## Band gaps, computed for crystals of three elements

Values of band gaps for 9 crystals of three elements are given below. They were computed with VASP using B3LYP. All structures had been relaxed beforehand using PBEsol. Unlike the other columns, mean atomic mass does not come from the calculations but from the formula.

| crystal | structure | band gap (eV) | mean atomic mass (u) |
|---|---|---|---|
| Si3GeO8 | C2 | 6.94 | 24 |
| Si2GeO6 | C222 | 6.55 | 25 |
| ScGaO3 | R-3 | 6.47 | 33 |
| NbO2F | P4/mmm | 2.67 | 36 |
| LaScO3 | P-6m2 | 3.30 | 46 |
| WMoO6 | P-1 | 3.23 | 47 |
| BiVO4 | I4_1/amd | 4.00 | 54 |
| HfSiC2 | P3m1 | 2.44 | 58 |
| Rb2CdI4 | I4/mmm | 2.91 | 113 |

Of all entries, Si3GeO8 has the largest band gap, at 6.94 eV, and HfSiC2 the smallest, at 2.44 eV. The data show a general tendency for band gap to fall as mean atomic mass rises. BiVO4 departs from the tendency relative to NbO2F: mean atomic mass 54 u against 36 u, band gap 4.00 eV against 2.67 eV. Its band gap is thus larger although its mean atomic mass is higher.